## A comparison of crystals of two elements by densities of states near the Fermi level

I used PySCF 2.15.1 with PBE to calculate the densities of states near the Fermi level for 7 crystals of two elements. The table gives the values I obtained. The atomic positions and cell shapes come from a relaxation that I had done before with PBEsol. The mean atomic mass in the table is not a result of my calculations. It follows directly from the formula of each crystal.

| crystal | structure | DOS within 0.2 eV of the Fermi level (states/eV per atom) | mean atomic mass (u) |
|---|---|---|---|
| HoBi | rock salt | 7.4 | 187.0 |
| HfIn | Pnma | 0.6 | 146.7 |
| SiPb | I-4m2 | 0.4 | 117.6 |
| InCu | P3m1 | 0.4 | 89.2 |
| AlRu | CsCl type | 0.8 | 64.0 |
| MoP2 | Cmc2_1 | 0.2 | 52.6 |
| GeP3 | R-3m | 0.2 | 41.4 |

As far as I can see, the mean atomic mass tends to be higher where the density of states near the Fermi level is higher, with some exceptions. For AlRu and SiPb, the relation is reversed. The density of states near the Fermi level of AlRu is higher (0.8 states/eV per atom against 0.4 states/eV per atom), but its mean atomic mass is lower (64.0 u against 117.6 u).